Computed values of ionisation energy and band gap for films with (100) faces

Calculations with PBE in GPAW 26.7.0 were carried out for 17 films with (100) faces, and the resulting ionisation energy and band gap are tabulated below.

| crystal | crystal structure | film | ionisation energy (eV) | band gap (eV) |
|---|---|---|---|---|
| ZnCd4Te5(100) | Imm2 | 6.9 Å | 5.3 | 1.5 |
| Al2AsP(100) | P-4m2 | 17.9 Å | 5.4 | 1.0 |
| ScGaO3(100) | C2/m | 12.7 Å | 6.6 | 3.4 |
| Al3AsP2(100) | I-4m2 | 7.9 Å | 5.6 | 1.3 |
| SiO2(100) | P4_32_12 | 7.6 Å | 8.0 | 5.5 |
| Ga6AsP5(100) | C2 | 11.8 Å | 5.2 | 1.2 |
| YCrO3(100) | Pnma | 11.2 Å | 4.0 | 0.6 |
| In2AsP(100) | Pmn2_1 | 8.6 Å | 5.1 | 1.0 |
| MgSiO3(100) | C2/m | 18.9 Å | 7.7 | 4.4 |
| AlGa2As3(100) | I-4m2 | 4.1 Å | 5.4 | 1.6 |
| GaAlAs2(100) | Pmn2_1 | 8.1 Å | 5.4 | 1.6 |
| KClO3(100) | Pnma | 6.9 Å | 6.6 | 5.6 |
| Hg5Te3Se2(100) | Imm2 | 4.6 Å | 5.2 | 1.2 |
| HfTiO4(100) | Pmn2_1 | 7.8 Å | 7.4 | 3.9 |
| ZrHfO4(100) | P2_1 | 10.2 Å | 7.2 | 3.5 |
| Sc3AlIn2N6(100) | C2/m | 6.8 Å | 3.8 | 1.4 |
| SiGe(100) | Pmma | 15.8 Å, H-capped | 4.5 | 0.8 |

The ionisation energy and the band gap are seen to rise together in most cases, so that crystals with a higher ionisation energy tend to show a larger band gap. The trend does not hold for Al2AsP(100) and Sc3AlIn2N6(100): although Al2AsP(100) has the higher ionisation energy of the two (5.4 eV against 3.8 eV), its band gap of 1.0 eV is smaller than the 1.4 eV of Sc3AlIn2N6(100). The ionisation energy ranges from 3.8 eV for Sc3AlIn2N6(100) to 8.0 eV for SiO2(100). For the 7 crystals that contain oxygen, the ionisation energy averages 6.8 eV. The remaining crystals average 5.1 eV.